## Crystals of space group P4/mmm that contain tellurium compared by lattice parameter a, elastic constant C12 and elastic constant C11

For 17 crystals of space group P4/mmm that contain tellurium, the lattice parameter a, elastic constant C12 and elastic constant C11 listed here come from calculations with SevenNet-l3i5, carried out in SevenNet 0.13.0.

| crystal | a (Å) | C12 (GPa) | C11 (GPa) |
|---|---|---|---|
| SnPb3Te3S | 4.5340 | 40.8 | 64.7 |
| NbTeF2 | 4.2260 | 19.6 | 215.2 |
| Hg4Te2SeS | 4.2271 | 39.4 | 69.5 |
| Cd4Te2SeS | 4.1786 | 44.9 | 89.7 |
| Mg4Te2SeS | 4.0183 | 36.2 | 99.6 |
| CaRuTeO2 | 4.0229 | 153.2 | 174.7 |
| GeSnTe2 | 4.4084 | 50.3 | 81.0 |
| Zn4Te2SeS | 3.9190 | 43.2 | 98.0 |
| Cd2TeS | 4.1479 | 46.6 | 94.3 |
| Mg6TeSe2S3 | 3.8711 | 40.3 | 114.4 |
| Mg2TeS | 3.9930 | 34.1 | 98.9 |
| Sn2TeS | 4.3407 | 49.6 | 74.0 |
| Mg3Ag2P2Te | 4.0242 | 47.2 | 111.0 |
| TaTeF2 | 4.1720 | 11.4 | 243.0 |
| Pb2TeS | 4.4741 | 42.2 | 67.6 |
| TiPbTeO2 | 4.1112 | 148.1 | 220.8 |
| Eu2TeS | 4.4334 | 31.8 | 66.0 |

In most cases, the crystals with the higher elastic constant C11 turn out to be the ones with the smaller lattice parameter a. Not every crystal follows suit. Although TaTeF2 exceeds Zn4Te2SeS in elastic constant C11, with 243.0 GPa against 98.0 GPa, its lattice parameter a of 4.1720 Å is larger than that of Zn4Te2SeS, which is 3.9190 Å. A second exception involves NbTeF2 and Mg2TeS: NbTeF2 has the higher elastic constant C11, 215.2 GPa against 98.9 GPa, yet its lattice parameter a is larger, at 4.2260 Å compared with 3.9930 Å for Mg2TeS. Among the 3 entries that contain tin, the mean lattice parameter a is 4.4277 Å, while for the others it is 4.1299 Å. The largest lattice parameter a in the table belongs to SnPb3Te3S, at 4.5340 Å, while Mg6TeSe2S3 sits at the other end with 3.8711 Å.